The minimum direct gaps of 12 crystals that contain fluorine were determined by r2SCAN calculations in VASP 6.6.1 and are presented below. The geometries used here were obtained from an earlier relaxation with PBEsol. The mean atomic mass requires no calculation and is obtained from the chemical formula.

```
crystal                   minimum direct gap (eV)  mean atomic mass (u)
CsTlSnF6 (P3m1)                             5.645                  63.3
SrPbF4 (P4/mmm)                             5.448                  61.8
AlTlF4 (P4/mmm)                             4.845                  51.2
NaTlGeF6 (F-43m)                            5.794                  46.0
NbS2F (Amm2)                                0.196                  44.0
CsNaSnF6 (P3m1)                             6.176                  43.2
KAl2TlF8 (Cmmm)                             6.485                  37.5
NiF2 (rutile)                               3.050                  32.2
MnF2 (rutile)                               3.075                  31.0
ScCuF4 (R-3m)                               1.157                  30.7
KMgF3 (cubic perovskite)                    8.577                  24.1
MgF2 (Pa-3)                                 7.967                  20.8
```

The present results reveal no clear association between mean atomic mass and minimum direct gap.